This page collects the calculated minimum optical phonon frequencies of 7 crystals that contain antimony, obtained with optB88-vdW in VASP. Mean atomic mass is fixed by the formula and is not a result of the calculations.

| crystal | structure | min. optical phonon at Γ (cm⁻¹) | mean atomic mass (u) |
|---|---|---|---|
| Al2SbP | P3m1 | 68.4 | 51.67 |
| RbCdSb | P4/nmm | 39.6 | 106.55 |
| Ga2InSbAs2 | P3m1 | 37.9 | 87.64 |
| Al2SbAs | P3m1 | 55.4 | 62.66 |
| K3Sb | Fm-3m | 66.4 | 59.76 |
| Li3Sb | Fm-3m | 163.2 | 35.65 |
| Sb2Se3 | R-3m | 50.5 | 96.09 |

Where the mean atomic mass is higher, the minimum optical phonon frequency is usually lower. RbCdSb goes against this: its mean atomic mass is higher than that of Ga2InSbAs2 (106.55 u against 87.64 u), yet its minimum optical phonon frequency is higher (39.6 cm⁻¹ against 37.9 cm⁻¹). At 163.2 cm⁻¹, the minimum optical phonon frequency of Li3Sb is the highest in the table. At 37.9 cm⁻¹, that of Ga2InSbAs2 is the lowest.